The mean nearest-neighbour distance and surface energy of films that contain aluminium

What follows is a table of 11 films that contain aluminium together with their mean nearest-neighbour distance and surface energy. The values are not measured but calculated, using MACE-MPA-0+D3(BJ) as implemented in MACE.

| crystal | crystal structure | film | mean nearest-neighbour distance (Å) | surface energy (J/m²) |
|---|---|---|---|---|
| AlN(001) | rock salt | 16.2 Å | 1.9959 | 1.94 |
| AlIn2Cu3O6(100) | C2/m | 7.1 Å | 1.8722 | 1.92 |
| AlGaO3(0001) | R-3 | 17.9 Å | 1.8726 | 1.43 |
| Al2Ga2GeO8(001) | C2/m | 7.6 Å | 1.8241 | 1.35 |
| NbAlO4(010) | Pnc2 | 4.6 Å | 1.7754 | 1.22 |
| Al4InSb4P(100) | I-4 | 14.4 Å | 2.5523 | 0.94 |
| Al2GaAs2P(010) | Imm2 | 6.0 Å | 2.3809 | 0.92 |
| GaAlAs2(010) | Cm | 11.9 Å | 2.4403 | 0.80 |
| Al2TeC(11-20) | R3m | 7.3 Å | 2.1000 | 0.69 |
| Al2InSbAs2(100) | Imm2 | 8.4 Å | 2.5088 | 0.69 |
| Al2Ga2InSb5(11-20) | R3m | 8.9 Å | 2.6626 | 0.64 |

Among these crystals the surface energy is highest for AlN(001), at 1.94 J/m², and lowest for Al2Ga2InSb5(11-20), at 0.64 J/m². The mean nearest-neighbour distance broadly moves against the surface energy, so that crystals whose surface energy is higher tend to have a mean nearest-neighbour distance that is smaller. A departure from this tendency is seen for AlN(001) and NbAlO4(010). Of the two, AlN(001) has the higher surface energy, 1.94 J/m² compared with 1.22 J/m², whereas its mean nearest-neighbour distance, 1.9959 Å, is larger than the 1.7754 Å of NbAlO4(010). The 4 crystals that contain oxygen have a mean surface energy of 1.48 J/m², whereas the others average 0.95 J/m².